**Calculated band gap and formation energy of crystals of space group R-3**

The following table contains the calculated band gap and formation energy for 9 crystals of space group R-3. All values were obtained with HSE06 in VASP.

| crystal | band gap (eV) | formation energy (eV/atom) |
|---|---|---|
| ZrCoO3 | 4.201 | -2.75 |
| ZrNiO3 | 4.716 | -2.69 |
| LiVO3 | 4.173 | -2.42 |
| ZnSiO3 | 5.890 | -2.30 |
| Ba2BiSbO6 | 2.885 | -2.10 |
| VCuO3 | 1.693 | -1.78 |
| MgNiO3 | 3.116 | -1.58 |
| CdPbO3 | 1.238 | -0.95 |
| ZnGeS3 | 1.965 | -0.38 |

When the crystals were compared pairwise, the one with the larger band gap usually had the lower formation energy. Compared with ZrCoO3, ZnSiO3 had a larger band gap (5.890 eV against 4.201 eV) but a higher formation energy (-2.30 eV/atom against -2.75 eV/atom), contrary to the trend. Of the crystals in the table, ZnGeS3 had the highest formation energy (-0.38 eV/atom) and ZrCoO3 the lowest formation energy (-2.75 eV/atom).